For 7 films with (101) faces that contain sulfur, the surface energy and mean nearest-neighbour distance were calculated with PET-OMat-S, using UPET, and the results are collected in the table.

| crystal | crystal structure | film | surface energy (J/m²) | mean nearest-neighbour distance (Å) |
|---|---|---|---|---|
| SrAlGaS4(101) | P4/nbm | 9.2 Å | 0.603 | 2.327 |
| NiS(101) | P4_2/mmc | 8.5 Å | 0.690 | 2.155 |
| PtS(101) | P4_2/mmc | 9.0 Å | 0.807 | 2.291 |
| KNi2S2(101) | I4/mmm | 7.3 Å | 0.228 | 2.395 |
| Bi2SO2(101) | I4/mmm | 11.1 Å | 0.323 | 2.341 |
| SrCu2S2(101) | I4/mmm | 10.7 Å | 0.529 | 2.463 |
| LiCuS(101) | P4_2/mmc | 9.5 Å | 0.271 | 2.348 |

The mean nearest-neighbour distance spans from 2.155 Å for NiS(101) to 2.463 Å for SrCu2S2(101). Crystals with a higher surface energy tend to have a smaller mean nearest-neighbour distance. The tendency does not hold for SrCu2S2(101) compared with LiCuS(101). With 0.529 J/m² its surface energy is higher than the 0.271 J/m² of LiCuS(101), while its mean nearest-neighbour distance of 2.463 Å is larger than 2.348 Å.